Here we collect calculated values of the width of the top valence band and volume per atom for 6 crystals of three elements. Every value comes from r2SCAN calculations run in the unnamed code.

```
crystal         structure  top valence band width (eV)  volume per atom (Å³)
GaCuSe2      chalcopyrite                         0.93                  21.8
ZnSnP2       chalcopyrite                         1.45                  22.6
Sr3SbN              Pm-3m                         1.71                  27.9
CdGeAs2      chalcopyrite                         1.19                  25.3
CsOH               Cmc2_1                         0.45                  18.6
CsSnI3   cubic perovskite                         2.44                  48.2
```

The volume per atom ranges from 18.6 Å³ for CsOH up to 48.2 Å³ for CsSnI3. There is a tendency, rather than a strict rule, for a larger volume per atom to accompany a larger width of the top valence band. Compare CdGeAs2 with ZnSnP2. The volume per atom is 25.3 Å³ for CdGeAs2 and 22.6 Å³ for ZnSnP2, so CdGeAs2 has the larger volume per atom, but its width of the top valence band is smaller: 1.19 eV against 1.45 eV.